### Data on minimum direct gap, formation energy and volume per atom for crystals that contain boron

For 18 crystals that contain boron, the table reports minimum direct gap, formation energy and volume per atom. All entries come from LDA calculations run in CP2K.

```
crystal,structure,minimum direct gap (eV),formation energy (eV/atom),volume per atom (Å³)
NaBF4,Cmcm,8.42,-3.128,10.983
BPO4,I-4,8.05,-2.574,10.140
MgZrB2O6,R-3,4.40,-3.068,9.670
AlB2N3,C2/m,3.16,-1.231,10.021
AlB7N8,Pmm2,2.68,-1.296,9.440
B3AsP2,P3m1,2.68,-0.315,11.940
B8AsN7,Fmm2,2.02,-0.970,9.741
Al5BPN5,P3m1,1.76,-1.510,10.475
AlBP2,P3m1,1.35,-0.244,15.439
GaInBN3,Imm2,1.20,-0.444,10.290
InBN2,P-62m,1.11,-0.331,11.930
AlBP2,Amm2,1.00,0.182,18.472
B2PN,C2/m,0.99,-0.382,11.904
AlInB2N4,P3m1,0.93,-0.708,9.043
B6AsN5,P-62m,0.67,-0.905,10.019
In5BP6,Cm,0.56,-0.142,22.016
B5SbAs2P2,Imm2,0.47,-0.059,13.215
Al3BP2N2,P-4m2,0.39,-0.940,12.523
```

Across the table, volume per atom mostly increases along with formation energy, so a higher formation energy tends to mean a larger volume per atom. For AlInB2N4 (formation energy -0.708 eV/atom, volume per atom 9.043 Å³) and NaBF4 (formation energy -3.128 eV/atom, volume per atom 10.983 Å³), the tendency fails: the higher formation energy belongs to AlInB2N4, yet its volume per atom is smaller. AlBP2 (Amm2) has the highest formation energy in the table, at 0.182 eV/atom, and NaBF4 the lowest, at -3.128 eV/atom.